Calculated with LDA in the unnamed plane-wave code, the density of states near the Fermi level, density and mean nearest-neighbour distance of 17 crystals that contain carbon are collected in the table below.

```
crystal            DOS within 0.2 eV of the Fermi level (states/eV per atom)  density (g/cm³)  mean nearest-neighbour distance (Å)
WC (WC type)                                                           0.148            16.06                               2.1793
TaWCN (Pmn2_1)                                                         0.099            15.73                               2.1711
RuWCN (Pmn2_1)                                                         0.398            13.02                               2.0385
NbWCN (Pmn2_1)                                                         0.133            12.17                               2.1696
VWCN (Pmn2_1)                                                          0.149            11.74                               2.1072
Ta2Nb4C3 (Cm)                                                          0.380            10.51                               2.1649
TaNb2C3 (Immm)                                                         0.325            10.31                               2.2039
MoC2 (P6_222)                                                          0.335             7.89                               2.1128
VSnPbC (Pmm2)                                                          0.641             7.85                               2.2073
MoC (P6_3/mmc)                                                         0.331             7.75                               2.0448
ZrC (rock salt)                                                        0.151             6.86                               2.3208
Sn2CS2 (I4/mmm)                                                        0.280             6.04                               2.3427
Zr3Ti3C4 (P3m1)                                                        0.266             5.75                               2.1538
Ti3NbC4 (P-43m)                                                        0.409             4.62                               2.0232
Ti2AlC (P6_3/mmc)                                                      0.328             4.21                               2.2665
Si4Ge3C (Cm)                                                           0.090             4.04                               2.1347
CuC6 (P6/mmm)                                                          0.224             3.85                               1.5437
```

The density ranges from 3.85 g/cm³ for CuC6 to 16.06 g/cm³ for WC. Sorting by the density of states near the Fermi level leaves the density without a clear pattern.